Results for films that contain germanium: surface energy and mean nearest-neighbour distance

For 7 films that contain germanium, the surface energy and mean nearest-neighbour distance were calculated in SevenNet at the SevenNet-0 level and are listed in the table.

\begin{tabular}{lrrrr}
\hline
crystal & crystal structure & film & surface energy (J/m²) & mean nearest-neighbour distance (Å) \\
\hline
GeO2(001) & P4\_12\_12 & 5.5 Å & 1.38 & 1.71 \\
SiGeO4(010) & P2\_1/c & 6.6 Å & 0.85 & 1.78 \\
Si4GeC(010) & Imm2 & 5.4 Å & 0.93 & 2.12 \\
MnAlGe(100) & P4/nmm & 9.6 Å & 0.96 & 2.48 \\
WGe2(001) & I4/mmm & 8.2 Å & 0.24 & 2.63 \\
TiGe2(010) & Fddd & 8.5 Å & 0.77 & 2.64 \\
GeTe(11-20) & R3m & 12.7 Å & 0.28 & 2.77 \\
\hline
\end{tabular}

Sorting by surface energy roughly reverses the order by mean nearest-neighbour distance: a higher surface energy mostly goes with a smaller mean nearest-neighbour distance. MnAlGe(100) goes against this tendency. Its surface energy is higher than that of SiGeO4(010) (0.96 J/m² against 0.85 J/m²), yet its mean nearest-neighbour distance is larger (2.48 Å against 1.78 Å).